Calculated values of energy above the bulk, band gap and mean nearest-neighbour distance for single layers

We calculated the energy above the bulk, band gap and mean nearest-neighbour distance of 6 single layers with PBE+D3(BJ), running VASP, and the values are set out in the table below.

| crystal | energy above the bulk (J/m²) | band gap (eV) | mean nearest-neighbour distance (Å) |
|---|---|---|---|
| W2TeS3 | 0.59 | 1.61 | 2.46 |
| Mo3Te2S4 | 0.60 | 1.46 | 2.47 |
| MoSnSe2S2 | 0.50 | 0.00 | 2.49 |
| HfPt2Se5S | 0.48 | 0.69 | 2.51 |
| AlInTeSe2 | 0.32 | 0.00 | 2.62 |
| YZrCl2 | 0.28 | 0.00 | 2.69 |

The 3 crystals that contain selenium had a mean band gap of 0.23 eV, the others one of 1.02 eV. The band gap and the mean nearest-neighbour distance largely ran against each other: a larger band gap usually came with a smaller mean nearest-neighbour distance. This did not hold for HfPt2Se5S and MoSnSe2S2. The band gap of HfPt2Se5S was larger (0.69 eV against 0.00 eV), while its mean nearest-neighbour distance was larger (2.51 Å against 2.49 Å).